Crystals that contain germanium: Debye temperature, shear modulus, Poisson's ratio and volume per atom

Calculated Debye temperature, shear modulus, Poisson's ratio and volume per atom of 10 crystals that contain germanium (PBEsol, VASP).

| crystal | structure | elastic Debye temperature (K) | shear modulus (GPa) | Poisson's ratio | volume per atom (Å³) |
|---|---|---|---|---|---|
| MgGeSbAs | I2_12_12_1 | 237.4 | 20.5 | 0.3147 | 27.7 |
| TiMoGe | P3m1 | 242.2 | 24.3 | 0.4258 | 16.1 |
| BaScGeH | P-6m2 | 287.4 | 28.7 | 0.2612 | 21.9 |
| ZnGeAs2 | I-42d | 321.2 | 40.0 | 0.2557 | 22.4 |
| TiPtGe | half-Heusler | 325.2 | 64.1 | 0.3305 | 17.3 |
| NiSiGe | half-Heusler | 357.5 | 41.5 | 0.3631 | 14.2 |
| Si2Ge | I4_1/amd | 496.3 | 58.8 | 0.2203 | 20.8 |
| Zn2GeSnO6 | C2/m | 498.5 | 69.7 | 0.2682 | 11.5 |
| Ta2Si3Ge | P4mm | 508.7 | 140.2 | 0.1974 | 14.8 |
| ZrGeO4 | Cmmm | 646.6 | 107.1 | 0.2888 | 11.1 |

MgGeSbAs has the largest volume per atom (27.7 Å³), ZrGeO4 the smallest volume per atom (11.1 Å³). As the volume per atom rises, the Debye temperature mostly falls. The trend does not hold for ZnGeAs2 and TiMoGe. ZnGeAs2 has the larger volume per atom, 22.4 Å³ against 16.1 Å³, but its Debye temperature is higher, 321.2 K against 242.2 K.